# Crystals of the ReO3 type: density of states near the Fermi level and Fermi velocity

Calculations with r2SCAN in VASP 6.6.1 gave the density of states near the Fermi level and Fermi velocity of 7 crystals of the ReO3 type, which are collected in this table. The column of mean atomic mass was derived from the formulas alone.

| crystal | DOS within 0.2 eV of the Fermi level (states/eV per atom) | mean Fermi velocity (×10⁵ m/s) | mean atomic mass (u) |
|---|---|---|---|
| CoH3 | 0.77 | 1.8 | 15.5 |
| Na3N | 0.67 | 1.2 | 20.7 |
| CoF3 | 0.67 | 2.0 | 29.0 |
| CoCl3 | 1.64 | 1.8 | 41.3 |
| OsO3 | 0.38 | 7.0 | 59.6 |
| WS3 | 0.61 | 5.4 | 70.0 |
| CoBr3 | 1.91 | 1.8 | 74.7 |

Where the density of states near the Fermi level was higher, the Fermi velocity was usually lower. One counterexample was CoCl3, whose density of states near the Fermi level of 1.64 states/eV per atom was higher than that of Na3N, at 0.67 states/eV per atom. Its Fermi velocity, 1.8 ×10⁵ m/s, was nevertheless higher than the 1.2 ×10⁵ m/s found for Na3N. A mean Fermi velocity of 1.9 ×10⁵ m/s was found for the 4 crystals that contain cobalt, compared with 4.5 ×10⁵ m/s for the remaining ones.